I used FLEUR with PBE to calculate the density of states near the Fermi level, Fermi velocity and maximum atomic spin moment of 16 crystals that contain platinum. The table collects the results. All calculations start from structures that I relaxed earlier with PBEsol. The mean atomic mass is listed for reference and follows from the formula alone.

| crystal | structure | DOS within 0.2 eV of the Fermi level (states/eV per atom) | mean Fermi velocity (×10⁵ m/s) | max. spin moment of an atom (μB) | mean atomic mass (u) |
|---|---|---|---|---|---|
| AlCoNiPt | Pmmm | 1.0 | 2.358 | 1.285 | 84.92 |
| CoNiPtRu | P4mm | 1.4 | 2.565 | 0.000 | 103.44 |
| MnCoNiPt | Pmmm | 1.1 | 2.578 | 2.898 | 91.91 |
| CoNi2Pt | P2/m | 1.3 | 2.630 | 1.758 | 92.85 |
| FeNi2Pt | P2/m | 1.0 | 2.881 | 2.811 | 92.08 |
| Ni2Pt | CdI2 type | 1.5 | 2.918 | 0.756 | 104.16 |
| Ni2Pt | I4/mmm | 1.5 | 2.931 | 0.716 | 104.16 |
| Co2NiPt | Pmmm | 1.1 | 2.994 | 1.784 | 92.91 |
| FeCo2Pt | P2/m | 0.9 | 3.001 | 2.727 | 92.20 |
| CoNi2Pt | R-3m | 1.2 | 3.140 | 1.835 | 92.85 |
| FeNiPt2 | Pmmm | 1.0 | 3.184 | 2.985 | 126.17 |
| Co2PdPt | C2/m | 1.0 | 3.202 | 1.910 | 104.84 |
| CoCuPt | P3m1 | 0.9 | 3.739 | 1.788 | 105.85 |
| CoPt | WC type | 1.0 | 3.784 | 1.938 | 127.01 |
| Fe2PdPt | I4/mmm | 0.6 | 4.537 | 2.925 | 103.30 |
| CrPtTe2 | P-3m1 | 0.6 | 4.881 | 3.013 | 125.57 |

Where the maximum atomic spin moment is larger, the density of states near the Fermi level tends to be lower. One deviation concerns MnCoNiPt and CoCuPt: with 2.898 μB against 1.788 μB, MnCoNiPt has the larger maximum atomic spin moment, yet its density of states near the Fermi level, 1.1 states/eV per atom, is higher than the 0.9 states/eV per atom of CoCuPt. Averaged over the 4 crystals that contain iron, the maximum atomic spin moment is 2.862 μB. For the rest it is 1.640 μB.